**Computed band gaps: crystals that contain oxygen**

The table lists band gaps for 11 crystals that contain oxygen, calculated with PBE in SIESTA. Atomic positions and cells were first relaxed with r2SCAN. The mean atomic mass is not a calculated result. It follows from the formula.

\begin{tabular}{lrr}
\hline
crystal & mean atomic mass (u) & band gap (eV) \\
\hline
Ba2TiPbO6 (P4/mmm) & 62.57 & 0.64 \\
ScNbO4 (P-4m2) & 33.64 & 1.82 \\
Sc2O3 (R-3) & 27.58 & 4.12 \\
Zr3TiO8 (I4/mmm) & 37.46 & 1.79 \\
Ba2NbInO6 (P4/mmm) & 57.84 & 0.27 \\
ZrSiO4 (P2\_12\_12) & 30.55 & 2.96 \\
In2CdSiO6 (P-6m2) & 46.61 & 0.00 \\
BaSrZrTiO6 (Pmm2) & 46.00 & 2.40 \\
Sc2AlInSi4O14 (C2) & 25.82 & 3.92 \\
MgGeO2 (R-3m) & 32.23 & 0.95 \\
ScAlCu2O4 (C2/m) & 32.88 & 2.03 \\
\hline
\end{tabular}

Of all crystals here, Sc2O3 has the largest band gap and In2CdSiO6 the smallest. A smaller band gap is mostly found in crystals whose mean atomic mass is higher. The trend fails for BaSrZrTiO6 against MgGeO2. Mean atomic mass: 46.00 u and 32.23 u. Band gap: 2.40 eV and 0.95 eV. So BaSrZrTiO6 has the higher mean atomic mass, yet its band gap is larger. A further exception: Ba2TiPbO6 has a higher mean atomic mass than In2CdSiO6, 62.57 u against 46.61 u, but its band gap is larger, 0.64 eV against 0.00 eV.